## Computed substitution energy, maximum atomic spin moment and distance to the site's neighbours for a set of point defects in crystals that contain silicon

Listed below are 6 point defects in crystals that contain silicon together with their substitution energy, maximum atomic spin moment and distance to the site's neighbours. Each value comes from a calculation with PBEsol in the unnamed code.

| crystal | crystal structure | defect | substitution energy (eV) | max. spin moment of an atom (μB) | mean distance to neighbours (Å) |
|---|---|---|---|---|---|
| SiO2 | P3_221 | Be-doped, cell of 27 atoms | 6.3 | 0.4 | 1.59 |
| Mg2SiO4 | P-3m1 | Ga-doped, cell of 42 atoms | 5.6 | 0.1 | 1.86 |
| SiGeO4 | Cmmm | N-doped, cell of 24 atoms | 4.4 | 0.5 | 1.86 |
| ScSiSe3 | – | Tl-doped, sheet, cell of 40 atoms | 2.1 | 0.1 | 2.64 |
| SmMn2Si2 | I4/mmm | Sb-doped, cell of 25 atoms | 0.8 | 5.4 | 2.55 |
| Co3Si | P6_3/mmc | Fe-doped, cell of 24 atoms | 0.1 | 1.8 | 2.44 |

The highest substitution energy in the table belongs to Be-doped SiO2 (6.3 eV), and the lowest belongs to Fe-doped Co3Si (0.1 eV). In most cases, a higher substitution energy goes together with a smaller distance to the site's neighbours. One exception: Tl-doped ScSiSe3 has a higher substitution energy than Fe-doped Co3Si (2.1 eV against 0.1 eV), while the distance to the site's neighbours of Tl-doped ScSiSe3 is larger (2.64 Å against 2.44 Å). The mean substitution energy is 5.4 eV for the 3 crystals that contain oxygen, and 1.0 eV for all the others. All defects considered here are neutral. Their energies refer to atoms exchanged with the pure elements.